**Calculated elastic constant C13, minimum optical phonon frequency, density and volume per atom across crystals that contain magnesium**

Here we have 8 crystals that contain magnesium. Their elastic constant C13, minimum optical phonon frequency, density and volume per atom were computed with PET-OMat-S, using UPET.

| crystal | C13 (GPa) | min. optical phonon at Γ (cm⁻¹) | density (g/cm³) | volume per atom (Å³) |
|---|---|---|---|---|
| Mg4ZnCdO6 (P-3m1) | 75 | 71.9 | 4.941 | 10.4 |
| MgV2C2 (P4mm) | 52 | 76.7 | 3.480 | 14.3 |
| La2Mg17 (R-3m) | 18 | 61.5 | 2.438 | 24.8 |
| MgSi2GeP4 (I-4) | 45 | 101.7 | 2.744 | 21.0 |
| MgIrAs2 (R3m) | 60 | 36.9 | 6.358 | 23.9 |
| Mg4SiSn3P8 (P3m1) | 27 | 45.6 | 3.067 | 24.7 |
| MgTiCu2O4 (P-6m2) | 102 | 54.2 | 4.739 | 11.5 |
| MgAl4 (R-3m) | 50 | 92.8 | 2.500 | 17.6 |

Looking at the elastic constant C13, MgTiCu2O4 sits at the top with 102 GPa, while La2Mg17 is at the bottom with 18 GPa. If you compare crystals two at a time, the one with the higher elastic constant C13 mostly has the smaller volume per atom. Look at MgIrAs2 and MgAl4 to see that the rule is not strict: MgIrAs2 has a higher elastic constant C13 (60 GPa against 50 GPa), but a larger volume per atom (23.9 Å³ against 17.6 Å³).